For a first look at crystals that contain sulfur, the table shows the density and mean nearest-neighbour distance of 7 of them, as calculated with PBEsol in Quantum ESPRESSO. The mean atomic mass in the table is not a result of the calculations. It follows directly from the chemical formula.

| crystal | density (g/cm³) | mean atomic mass (u) | mean nearest-neighbour distance (Å) |
|---|---|---|---|
| Ba3Se2S (Immm) | 4.9 | 100.3 | 3.22 |
| Sn5Se4S (R-3m) | 6.1 | 94.1 | 2.94 |
| SbS (NiAs type) | 5.9 | 76.9 | 2.86 |
| RbOs2S6 (Fd-3m) | 5.2 | 73.1 | 2.45 |
| Mg2Zn3TeS4 (R3m) | 3.8 | 50.1 | 2.38 |
| Y2AsPS8 (I-4m2) | 3.2 | 45.0 | 2.23 |
| Li2H2SO5 (P2_1) | 2.1 | 12.8 | 1.43 |

Crystals with a higher density mostly have a higher mean atomic mass as well. The trend is not followed by SbS and Ba3Se2S. The density of SbS is higher (5.9 g/cm³, against 4.9 g/cm³ for Ba3Se2S), while the mean atomic mass of SbS, at 76.9 u, is lower than the 100.3 u of Ba3Se2S.

You might expect the crystal with heavier atoms to be denser. For Ba3Se2S and SbS it goes the other way, because the atoms of Ba3Se2S take up more room (34.12 Å³ against 21.74 Å³). Density is simply mean atomic mass divided by volume per atom, so the volume wins here. Of all the crystals in the table, Sn5Se4S has the highest density, 6.1 g/cm³, and Li2H2SO5 has the lowest, 2.1 g/cm³.